### Results for crystals of three elements: volume per atom and density

The volume per atom and density of 12 crystals of three elements are listed below. They were computed with VASP 6.6.1, using TPSS. The mean atomic mass in the table was not calculated. It is taken from the formula.

<table>
<tr><th>crystal</th><th>volume per atom (Å³)</th><th>density (g/cm³)</th><th>mean atomic mass (u)</th></tr>
<tr><td>Cs2HfCl6 (Fm-3m)</td><td>35.50</td><td>3.415</td><td>73</td></tr>
<tr><td>Cs2PtCl6 (Fm-3m)</td><td>33.71</td><td>3.687</td><td>75</td></tr>
<tr><td>Ge3SnPb2 (I-4m2)</td><td>31.93</td><td>6.509</td><td>125</td></tr>
<tr><td>SnPb3Se4 (Pm-3m)</td><td>29.22</td><td>7.503</td><td>132</td></tr>
<tr><td>Pb4Se3S (Pm-3m)</td><td>28.85</td><td>7.898</td><td>137</td></tr>
<tr><td>SrLiSn (P6_3/mmc)</td><td>28.63</td><td>4.124</td><td>71</td></tr>
<tr><td>Pb2SeS (R-3m)</td><td>28.00</td><td>7.789</td><td>131</td></tr>
<tr><td>Sr2PdS3 (Immm)</td><td>24.11</td><td>4.337</td><td>63</td></tr>
<tr><td>CuAsF4 (R-3m)</td><td>12.18</td><td>4.873</td><td>36</td></tr>
<tr><td>ZnSnN2 (R-3m)</td><td>11.44</td><td>7.699</td><td>53</td></tr>
<tr><td>HfMoN2 (P-3m1)</td><td>10.95</td><td>11.467</td><td>76</td></tr>
<tr><td>W5Mo3N8 (C2/m)</td><td>10.09</td><td>13.564</td><td>82</td></tr>
</table>

As a tendency, the volume per atom is smaller in crystals whose density is higher. This does not hold for every pair. Pb4Se3S does not fit the pattern when set beside CuAsF4. Its density is higher (7.898 g/cm³ against 4.873 g/cm³). Its volume per atom is larger (28.85 Å³ against 12.18 Å³). Pb4Se3S is denser than CuAsF4, although its volume per atom is larger. Its atoms are heavier on average: 137 u against 36 u. This explains the difference, since density is mean atomic mass over volume per atom.